## Results for crystals that contain arsenic: band gap, Poisson's ratio and Debye temperature

For 7 crystals that contain arsenic, the band gap, Poisson's ratio and Debye temperature were calculated with PW91 using SIESTA, and the results are collected in the table below.

| crystal | structure | band gap (eV) | Poisson's ratio | elastic Debye temperature (K) |
|---|---|---|---|---|
| Ca3GeAs | Pm-3m | 0.00 | 0.26 | 276.05 |
| MgCdAsCl | P-6m2 | 0.00 | 0.34 | 226.46 |
| AlIn3BiAs3 | Amm2 | 0.00 | 0.29 | 212.95 |
| Al3As2N | I-4m2 | 0.22 | 0.27 | 451.88 |
| KMgAs | P4/nmm | 1.15 | 0.22 | 280.91 |
| Li3As | Fm-3m | 1.20 | 0.17 | 451.55 |
| MgSiAs2 | I-42d | 1.33 | 0.29 | 329.34 |

In terms of Debye temperature, the extremes are Al3As2N (451.88 K) and AlIn3BiAs3 (212.95 K). Crystals with a larger band gap generally have a higher Debye temperature as well, although the trend is not without exceptions. For MgSiAs2 and Al3As2N the pattern is reversed: MgSiAs2 has the larger band gap (1.33 eV vs 0.22 eV) but the lower Debye temperature (329.34 K vs 451.88 K).